**Results for crystals of space group R3m that contain sulfur: volume per atom, Debye temperature and bulk modulus**

Listed below are the volume per atom, Debye temperature and bulk modulus of 9 crystals of space group R3m that contain sulfur, each computed at the PBEsol level with GPAW 26.7.0. These calculations did not establish whether every crystal listed can be synthesised. Some are known only as hypothetical structures.

```
crystal	volume per atom (Å³)	elastic Debye temperature (K)	bulk modulus (GPa)
Li3NbTe3S	32.31	119.66	9.5
Li3NbTeS3	28.84	164.78	10.9
SnPbTeS	28.00	222.12	52.7
Mg2TeS	27.51	236.49	44.2
Sn4TeSeS6	24.62	247.77	39.1
ZnHgS2	22.21	225.44	66.8
BeCdSeS	20.57	294.98	67.0
BeHgS2	19.35	273.19	70.1
GeS	19.18	368.31	54.8
```

Of the crystals in the table, Li3NbTe3S had the largest volume per atom (32.31 Å³) and GeS the smallest volume per atom (19.18 Å³). In most cases, a higher Debye temperature was accompanied by a smaller volume per atom. For Mg2TeS and ZnHgS2, the relation was reversed: Mg2TeS had the higher Debye temperature (236.49 K, compared with 225.44 K), yet its volume per atom (27.51 Å³) was larger than that of ZnHgS2 (22.21 Å³). Although the Debye temperature of SnPbTeS (222.12 K) was close to that of ZnHgS2 (225.44 K), the volume per atom differed markedly, at 28.00 Å³ against 22.21 Å³. The mean volume per atom was 28.26 Å³ among the 5 crystals that contain tellurium and 20.33 Å³ among those that did not.